For 7 crystals that contain aluminium, the table reports the Young's modulus, bulk modulus and electronic permittivity as calculated with PBE in VASP 6.6.1. The mean atomic mass does not come from the calculations. It follows from the formula.

```
crystal,mean atomic mass (u),Young's modulus (GPa),bulk modulus (GPa),electronic relative permittivity
ZnAl6SiN8 (Pm),23,294.6,192.2,4.7
AlCl3 (R-3c),33,72.7,36.4,3.7
Al3AsP2 (Pmn2_1),36,112.3,77.3,8.6
Al2GaAsN2 (P2_1),38,184.1,129.2,8.0
Al2AsP (P-4m2),40,109.0,74.8,8.8
LaAlO3 (cubic perovskite),43,317.1,192.8,4.8
AlGaInP3 (Cm),51,105.7,72.4,9.9
```

LaAlO3 shows the highest Young's modulus in the table, at 317.1 GPa, while AlCl3 shows the lowest Young's modulus, at 72.7 GPa. The Young's moduli and the bulk moduli put the crystals in identical order. A mean Young's modulus of 109.0 GPa holds for the 3 crystals that contain phosphorus, against 217.1 GPa for the rest.